Table of density of states near the Fermi level and formation energy for crystals that contain iodine

The table lists the density of states near the Fermi level and formation energy of 11 crystals that contain iodine, calculated with PBEsol in GPAW. Mean atomic masses are taken from the formula and were not calculated.

```
crystal	structure	DOS within 0.2 eV of the Fermi level (states/eV per atom)	mean atomic mass (u)	formation energy (eV/atom)
NaCuICl	P4/mmm	0.123	62.22	-0.885
LuTi2S4I	P4/mmm	0.474	65.73	-1.323
Y2PICl2	Pmmm	0.236	67.76	-1.601
SrZrPI	R3m	0.447	84.18	-1.162
Rb2WI3Cl3	R3m	1.137	93.54	-1.114
SrTiI2	P-3m1	0.845	97.32	-0.666
Cs2LiGaI6	P4/mmm	0.242	110.39	-1.188
Ba2Hf2P3I3	P-6m2	0.238	110.53	-1.004
RbAu3IBrCl2	P4/mmm	0.254	119.26	-0.264
Cs2InAuI6	P4/mmm	0.127	133.90	-1.016
Cs2WI6	Fm-3m	1.061	134.56	-0.927
```

Across these entries, density of states near the Fermi level and mean atomic mass vary without a clear connection. Y2PICl2 and Ba2Hf2P3I3 have nearly the same density of states near the Fermi level (0.236 states/eV per atom and 0.238 states/eV per atom) but clearly different mean atomic mass: 67.76 u against 110.53 u. The density of states near the Fermi level is highest for Rb2WI3Cl3 (1.137 states/eV per atom) and lowest for NaCuICl (0.123 states/eV per atom).